# Table of minimum direct gap, electron affinity and surface energy: films with (001) faces

The table below lists the minimum direct gap, electron affinity and surface energy of 18 films with (001) faces. I calculated all values with r2SCAN in the unnamed code.

| crystal | crystal structure | film | minimum direct gap (eV) | electron affinity (eV) | surface energy (J/m²) |
|---|---|---|---|---|---|
| NaMgF3(001) | Pnma | 10.7 Å | 6.86 | 1.56 | 0.8 |
| TiO2(001) | I4_1/amd | 11.9 Å | 2.16 | 4.66 | 1.3 |
| YSc2N3(001) | Immm | 9.8 Å | 0.67 | 3.22 | 3.0 |
| TaGaO4(001) | P2/c | 12.4 Å | 3.50 | 3.68 | 1.6 |
| LaAs2(001) | P2_1/c | 20.3 Å | 0.62 | 3.30 | 1.0 |
| HfO2(001) | Pbca | 10.1 Å | 4.23 | 3.34 | 1.9 |
| KNa2SbS4(001) | I-42m | 7.8 Å | 2.88 | 3.64 | 0.2 |
| Li2HIO(001) | Pnma | 6.5 Å | 4.54 | 1.68 | 0.2 |
| PbS(001) | rock salt | 14.8 Å | 1.08 | 3.35 | 0.2 |
| ZnSb(001) | Pbca | 4.0 Å | 1.36 | 3.58 | 0.4 |
| LiNbO3(001) | C2/c | 9.8 Å | 3.24 | 3.27 | 2.3 |
| Li2O(001) | Pnma | 5.8 Å | 2.81 | 0.91 | 0.6 |
| LaYO3(001) | C2/m | 5.7 Å | 3.95 | 1.30 | 0.8 |
| MgTe(001) | rock salt | 9.0 Å | 1.81 | 4.20 | 0.3 |
| TaInO4(001) | P2/c | 10.3 Å | 3.33 | 3.69 | 1.5 |
| Al2Ga2GeO8(001) | C2/m | 15.2 Å | 2.16 | 4.84 | 1.6 |
| Th2CeO6(001) | Immm | 11.7 Å | 1.98 | 2.67 | 1.4 |
| SrHfO3(001) | Pnma | 5.7 Å | 3.72 | 1.74 | 1.3 |

I looked for a connection between the surface energy and the electron affinity but see none that is clear.